Calculated with PBE in CP2K, the effective electron mass, effective hole mass and band gap of 8 crystals that contain calcium are collected in the table below. Structures used here had been relaxed beforehand with PBEsol. Mean atomic mass in the table comes from the chemical formula, not from the calculations.

| crystal | structure | electron mass (mₑ) | hole mass (mₑ) | band gap (eV) | mean atomic mass (u) |
|---|---|---|---|---|---|
| Ca2ZrTiO6 | R3m | 1.126 | 1.431 | 2.9 | 31.52 |
| Ca6HfO8 | Fm-3m | 0.664 | 1.233 | 4.2 | 36.46 |
| Ca6SnO8 | Fm-3m | 0.414 | 1.007 | 3.3 | 32.48 |
| CaHfO2 | R3m | 0.779 | 1.294 | 0.4 | 62.64 |
| CaTe | rock salt | 0.333 | 0.309 | 1.4 | 83.84 |
| Ca2CrHgS4 | P4/mmm | 0.398 | 0.142 | 0.4 | 57.62 |
| SrCa2Ti3O9 | Amm2 | 0.663 | 1.206 | 2.1 | 30.36 |
| Ca3GeSe4 | Pm-3m | 0.123 | 0.089 | 0.8 | 63.59 |

At the top of the effective hole mass range sits Ca2ZrTiO6 with 1.431 mₑ. At the bottom is Ca3GeSe4 with 0.089 mₑ. Crystals with a larger effective electron mass mostly have a larger effective hole mass as well, though not in every case. Compare Ca2CrHgS4 with CaTe. The effective electron mass of Ca2CrHgS4 is larger (0.398 mₑ against 0.333 mₑ), yet its effective hole mass (0.142 mₑ) is smaller than that of CaTe (0.309 mₑ). Calculated with PBE, band gaps are usually smaller than those measured. As a caveat, a calculation of this type cannot confirm that all of these crystals can be made. Some are known only on paper.